Outward shift of the neighbours, defect formation energy and density of states near the Fermi level computed for point defects in crystals that contain tantalum

For 9 point defects in crystals that contain tantalum, outward shift of the neighbours, defect formation energy and density of states near the Fermi level were calculated with PBE using VASP. The results are given below.

```
crystal    crystal structure                                                defect  mean outward shift of neighbours (Å)  defect formation energy (eV)  DOS within 0.4 eV of the Fermi level (states/eV per atom)
Ta2NbSi6                C222                   Nb-on-Ta antisite, cell of 36 atoms                                -0.003                         -0.26                                                      0.316
TaNbC2                 P-6m2                   Nb-on-Ta antisite, cell of 36 atoms                                 0.008                          0.05                                                      0.758
Ta8C5                   R-3m             C vacancy (site 3 of 3), cell of 25 atoms                                 0.003                          0.12                                                      0.519
TaW                     Cmmm                    Ta-on-W antisite, cell of 32 atoms                                 0.027                          0.21                                                      0.761
TaC                   P6_3mc             C vacancy (site 2 of 2), cell of 31 atoms                                -0.207                          1.39                                                      0.436
Ta3Si4Ge2                 C2  Si vacancy (next to 5 Si and 5 Ta), cell of 26 atoms                                -0.016                          2.09                                                      0.315
TaVO4                   Cmmm                           V vacancy, cell of 23 atoms                                 0.169                          3.04                                                      0.258
TaSi2                   Fddd                          Ta vacancy, cell of 35 atoms                                -0.061                          3.06                                                      0.313
TaN                    P-62m            Ta vacancy (3-fold site), cell of 35 atoms                                 0.036                          4.24                                                      0.213
```

The largest outward shift of the neighbours in the table belongs to the V vacancy in TaVO4 (0.169 Å), the smallest to the C vacancy in TaC (-0.207 Å). Sorting the entries by density of states near the Fermi level does not produce any recognizable order in outward shift of the neighbours. All defects are treated as neutral, with energies given for exchange of atoms with the pure elements.